## Results for crystals of space group P3m1 that contain selenium: volume per atom and minimum direct gap

The table lists the volume per atom and minimum direct gap of 18 crystals of space group P3m1 that contain selenium, calculated with r2SCAN in VASP.

<table>
<tr><th>crystal</th><th>volume per atom (Å³)</th><th>minimum direct gap (eV)</th></tr>
<tr><td>Be3HgSeS3</td><td>17.56</td><td>0.58</td></tr>
<tr><td>MgZn7Se2S6</td><td>20.69</td><td>2.16</td></tr>
<tr><td>MgCd2Se2S</td><td>21.26</td><td>1.35</td></tr>
<tr><td>Zn6TeSeS4</td><td>21.49</td><td>0.74</td></tr>
<tr><td>Zn4Hg2SeS5</td><td>22.09</td><td>0.37</td></tr>
<tr><td>Mg3SeS2</td><td>23.73</td><td>3.43</td></tr>
<tr><td>Cd3HgSeS3</td><td>26.47</td><td>0.52</td></tr>
<tr><td>Cd5HgSe2S4</td><td>26.76</td><td>0.75</td></tr>
<tr><td>Cd3HgSe2S2</td><td>27.33</td><td>0.63</td></tr>
<tr><td>MgZn2Te2Se</td><td>28.05</td><td>1.07</td></tr>
<tr><td>Cd4Hg2Se5S</td><td>28.60</td><td>0.26</td></tr>
<tr><td>MgZnPbSe3</td><td>28.64</td><td>1.67</td></tr>
<tr><td>Zn2CdTe2Se</td><td>28.66</td><td>0.62</td></tr>
<tr><td>MgCd2Hg3Se6</td><td>28.82</td><td>0.15</td></tr>
<tr><td>Cd3HgSe4</td><td>29.13</td><td>0.46</td></tr>
<tr><td>Mg2TeSe</td><td>29.79</td><td>2.40</td></tr>
<tr><td>MgPbSeS</td><td>30.47</td><td>1.98</td></tr>
<tr><td>CdPbSe2</td><td>33.73</td><td>1.90</td></tr>
</table>

No crystal in the table has a volume per atom above that of CdPbSe2, which is 33.73 Å³, and none has one below that of Be3HgSeS3, which is 17.56 Å³. Comparing the minimum direct gap with the volume per atom, no clear pattern appears in these data.